## Computed values of mean nearest-neighbour distance and density of states near the Fermi level for crystals of space group Cmmm that contain carbon

The table below lists the mean nearest-neighbour distance and density of states near the Fermi level of 12 crystals of space group Cmmm that contain carbon, calculated with PBEsol in VASP.

| crystal | mean nearest-neighbour distance (Å) | DOS within 0.2 eV of the Fermi level (states/eV per atom) |
|---|---|---|
| TiSiC | 1.96 | 0.53 |
| Mo2Si2CN | 1.97 | 0.55 |
| Cr4CN3 | 2.00 | 0.74 |
| Ti4CN | 2.07 | 0.57 |
| Nb2Al2CN3 | 2.11 | 0.25 |
| Ta2Nb2CN3 | 2.17 | 0.37 |
| ZrTi3C4 | 2.17 | 0.15 |
| HfTiC2 | 2.17 | 0.25 |
| TiTa2NbC4 | 2.19 | 0.33 |
| TiTa3C4 | 2.20 | 0.31 |
| ZrNb3C4 | 2.23 | 0.35 |
| ZrHf3C4 | 2.31 | 0.14 |

A higher density of states near the Fermi level generally goes together with a smaller mean nearest-neighbour distance in this table. Comparing ZrNb3C4 with ZrTi3C4 gives a counterexample. The density of states near the Fermi level is higher for ZrNb3C4 (0.35 states/eV per atom against 0.15 states/eV per atom), while the mean nearest-neighbour distance is larger (2.23 Å against 2.17 Å).

The comparison of TiTa2NbC4 with Nb2Al2CN3 gives one more exception. TiTa2NbC4 has the higher density of states near the Fermi level (0.33 states/eV per atom, against 0.25 states/eV per atom for Nb2Al2CN3), while its mean nearest-neighbour distance of 2.19 Å is nonetheless larger than the 2.11 Å found for Nb2Al2CN3. For the 3 entries that contain zirconium, the density of states near the Fermi level averages 0.21 states/eV per atom. The remaining entries average 0.43 states/eV per atom. The density of states near the Fermi level ranges from 0.14 states/eV per atom for ZrHf3C4 to 0.74 states/eV per atom for Cr4CN3.